### Calculated mean nearest-neighbour distance and bulk modulus of crystals of space group P-3m1

We calculated the mean nearest-neighbour distance and bulk modulus of 10 crystals of space group P-3m1 using r2SCAN as implemented in the unnamed code. The table below collects the values. The mean atomic mass in the table was not a result of the calculations. It followed directly from the chemical formula.

| crystal | mean atomic mass (u) | mean nearest-neighbour distance (Å) | bulk modulus (GPa) |
|---|---|---|---|
| Eu3Te2S | 123.9 | 3.13 | 40.4 |
| BaCd2Sb2 | 121.1 | 3.03 | 40.6 |
| SrSi2Sn2 | 76.2 | 2.80 | 43.8 |
| Pb3Te2S | 151.5 | 3.14 | 46.5 |
| BaCd2As2 | 102.4 | 2.87 | 50.3 |
| In2AuSb3 | 132.0 | 2.91 | 53.0 |
| BaCd2P2 | 84.8 | 2.79 | 56.1 |
| Ti4W5 | 123.4 | 2.61 | 197.5 |
| Mg2NbO3 | 31.6 | 2.10 | 204.5 |
| Ta4W5 | 182.6 | 2.74 | 264.6 |

The highest bulk modulus belonged to Ta4W5 (264.6 GPa), the lowest to Eu3Te2S (40.4 GPa). Broadly, the crystals with the higher bulk moduli were those with the smaller mean nearest-neighbour distances. The tendency did not hold for Pb3Te2S and BaCd2Sb2. Although Pb3Te2S had the higher bulk modulus, 46.5 GPa against 40.6 GPa, its mean nearest-neighbour distance was larger (3.14 Å against 3.03 Å). Along the series BaCd2P2 56.1 GPa, BaCd2As2 50.3 GPa, BaCd2Sb2 40.6 GPa, in which one element moved down a group of the periodic table, the bulk modulus fell at every step.